The entries in the table are the mean nearest-neighbour distance and maximum zone-centre phonon frequency without LO shift of 9 crystals that contain fluorine, computed with SevenNet-0+D3(BJ) in SevenNet.

<table>
<tr><th>crystal</th><th>structure</th><th>mean nearest-neighbour distance (Å)</th><th>max. phonon at Γ, no LO shift (cm⁻¹)</th></tr>
<tr><td>TiP2O6F2</td><td>P-3m1</td><td>1.5638</td><td>1098</td></tr>
<tr><td>RbBF4</td><td>Cmcm</td><td>1.6521</td><td>1010</td></tr>
<tr><td>NaPF4</td><td>Cmcm</td><td>1.7927</td><td>680</td></tr>
<tr><td>MgZnF4</td><td>P-42_1m</td><td>2.0084</td><td>502</td></tr>
<tr><td>BaLiGaF6</td><td>P-31c</td><td>2.0162</td><td>530</td></tr>
<tr><td>RbKMnF4</td><td>I4mm</td><td>2.2842</td><td>385</td></tr>
<tr><td>RbKBi2F8</td><td>P2/m</td><td>2.3914</td><td>420</td></tr>
<tr><td>NaTlF2</td><td>R-3m</td><td>2.4655</td><td>266</td></tr>
<tr><td>Na4SrTe2F2</td><td>P4/mmm</td><td>2.6153</td><td>204</td></tr>
</table>

The maximum zone-centre phonon frequency without LO shift ranges from 204 cm⁻¹ for Na4SrTe2F2 to 1098 cm⁻¹ for TiP2O6F2. There is a general tendency in the table for the maximum zone-centre phonon frequency without LO shift to be lower when the mean nearest-neighbour distance is larger. An exception is found in BaLiGaF6 and MgZnF4, where the crystal with the larger mean nearest-neighbour distance, BaLiGaF6 (2.0162 Å against 2.0084 Å), has the higher maximum zone-centre phonon frequency without LO shift, 530 cm⁻¹ against 502 cm⁻¹. Taking the 3 crystals that contain sodium as one group and the rest as another, the mean maximum zone-centre phonon frequency without LO shift comes to 383 cm⁻¹ and 658 cm⁻¹.